The table lists the formation energy, volume per atom and density of 7 crystals of two elements. All values were calculated with r2SCAN+D3(BJ)-ATM+SOC in the unnamed plane-wave code.

| crystal | formation energy (eV/atom) | volume per atom (Å³) | density (g/cm³) |
|---|---|---|---|
| InSe (P6_3/mmc) | −0.665 | 29.84 | 5.4 |
| ZrTa (Cmmm) | 0.180 | 19.89 | 11.4 |
| AgAu3 (Cmmm) | −0.047 | 17.13 | 16.9 |
| Nb2Pd (P4/nmm) | −0.236 | 16.85 | 9.6 |
| Ti2Pd (P4/nmm) | −0.324 | 16.07 | 7.0 |
| CuAu3 (Cmmm) | 0.012 | 15.97 | 17.0 |
| V2Pd (P4/nmm) | −0.186 | 13.68 | 8.4 |

ZrTa has the highest formation energy, 0.180 eV/atom. InSe has the lowest formation energy, −0.665 eV/atom. A trend links the two properties. When the formation energy is higher, the density is usually higher as well. ZrTa and AgAu3 go against this trend. The formation energy of ZrTa is higher (0.180 eV/atom against −0.047 eV/atom). Yet its density is lower: 11.4 g/cm³ against 16.9 g/cm³.